This memo covers 9 crystals that contain iridium. Their mean nearest-neighbour distances were calculated with VASP 6.6.1 using SCAN, and the results are tabulated below. The mean atomic mass column comes from the formula alone and involves no calculation.

| crystal | mean atomic mass (u) | mean nearest-neighbour distance (Å) |
|---|---|---|
| PtIr (R-3m) | 194 | 2.7022 |
| PtIrWMo (Pmm2) | 167 | 2.7102 |
| TaCuIr2 (P4/mmm) | 157 | 2.6640 |
| IrRu (P4/mmm) | 147 | 2.6644 |
| MnIr (P4/mmm) | 124 | 2.6079 |
| NiIrRu2 (P-6m2) | 113 | 2.5596 |
| IrS2 (rutile) | 85 | 2.3128 |
| Ti2Al2Cu2PtIr (P-4m2) | 83 | 2.6077 |
| Ir3RuO8 (Cmmm) | 67 | 1.9512 |

Of the crystals listed, PtIrWMo has the largest mean nearest-neighbour distance (2.7102 Å) and Ir3RuO8 the smallest (1.9512 Å). On the whole, crystals with a larger mean nearest-neighbour distance also have a higher mean atomic mass. This does not hold for every pair. PtIrWMo has the larger mean nearest-neighbour distance (2.7102 Å against 2.7022 Å for PtIr), yet its mean atomic mass is lower: 167 u against 194 u.